Calculated maximum shift of a host atom, outward shift of the neighbours and defect formation energy for point defects in crystals that contain nitrogen

Here are 10 point defects in crystals that contain nitrogen with their maximum shift of a host atom, outward shift of the neighbours and defect formation energy. Every value comes from a PBE calculation in Quantum ESPRESSO 7.5.

| crystal | crystal structure | defect | max. shift of a host atom (Å) | mean outward shift of neighbours (Å) | defect formation energy (eV) |
|---|---|---|---|---|---|
| GaIn3N4 | Pm | In-on-Ga antisite, cell of 32 atoms | 0.17 | 0.160 | 0.843 |
| Si5GeN8 | Pm | Ge-on-N antisite (site 6 of 8), cell of 28 atoms | 0.29 | 0.119 | 7.616 |
| Al3InN4 | P3m1 | In vacancy, cell of 31 atoms | 0.21 | 0.087 | 5.000 |
| Ta2Mo2CN3 | P3m1 | Ta vacancy (next to 6 N), cell of 31 atoms | 0.18 | 0.083 | 3.829 |
| Hf4C3N | Pm-3m | C vacancy, cell of 31 atoms | 0.09 | 0.082 | 1.510 |
| Zr2TiN3 | P-3m1 | Zr vacancy, cell of 23 atoms | 0.13 | 0.075 | 2.954 |
| WMo3N4 | P-6m2 | Mo-on-W antisite, cell of 32 atoms | 0.02 | 0.016 | -0.223 |
| Nb2N | P-31m | N vacancy (site 2 of 2), cell of 26 atoms | 0.04 | 0.015 | 3.751 |
| Ge2SiN4 | P2_1/m | Si-on-Ge antisite (site 2 of 2), cell of 28 atoms | 0.09 | -0.084 | -2.401 |
| Ge3N4 | P6_3/m | N vacancy (site 2 of 2), cell of 27 atoms | 0.10 | -0.094 | 2.481 |

Crystals with a larger maximum shift of a host atom tend to have a larger outward shift of the neighbours as well, though not in every case. Compare the N vacancy in Ge3N4 and the Mo-on-W antisite in WMo3N4. The maximum shift of a host atom of the N vacancy in Ge3N4 is larger (0.10 Å against 0.02 Å), but its outward shift of the neighbours is smaller (-0.094 Å against 0.016 Å). The mean outward shift of the neighbours is -0.020 Å for the 3 crystals that contain germanium and 0.074 Å for all the others.